# Films that contain arsenic and their ionisation energy, electron affinity and band gap

The ionisation energy, electron affinity and band gap given here for 9 films that contain arsenic are calculated values, obtained with r2SCAN in VASP. The geometries were taken from an earlier relaxation with PBE.

| crystal | crystal structure | film | ionisation energy (eV) | electron affinity (eV) | band gap (eV) |
|---|---|---|---|---|---|
| Ge6As2N4O3(110) | – | 9 Å, As at the surface | 5.636 | 5.1 | 0.5 |
| CdSiAs2(110) | I-42d | 6.3 Å | 5.313 | 4.7 | 0.6 |
| Ga2AsN(11-20) | P3m1 | 7.3 Å | 5.191 | 4.4 | 0.8 |
| AlGaSbAs(11-20) | R3m | 10.6 Å | 5.074 | 4.3 | 0.8 |
| AlIn2AsP2(100) | Imm2 | 6.2 Å | 5.569 | 4.6 | 0.9 |
| Al4AsP3(11-20) | R3m | 9.8 Å | 5.842 | 4.6 | 1.2 |
| Ga5As4P(11-20) | R3m | 8.1 Å | 5.290 | 3.9 | 1.4 |
| GaIn4As3P2(100) | Imm2 | 4.2 Å | 5.394 | 3.8 | 1.6 |
| In2AsP(11-20) | R3m | 4.3 Å | 5.489 | 3.5 | 2.0 |

A larger electron affinity is in general accompanied by a smaller band gap. One departure is seen for Al4AsP3(11-20), whose electron affinity of 4.6 eV is larger than the 4.3 eV of AlGaSbAs(11-20), while its band gap of 1.2 eV is larger than the 0.8 eV of AlGaSbAs(11-20). Values of band gap extend from 0.5 eV, calculated for Ge6As2N4O3(110), up to 2.0 eV, calculated for In2AsP(11-20). For the 5 crystals that contain phosphorus, the mean band gap amounts to 1.4 eV. For all others it is 0.7 eV.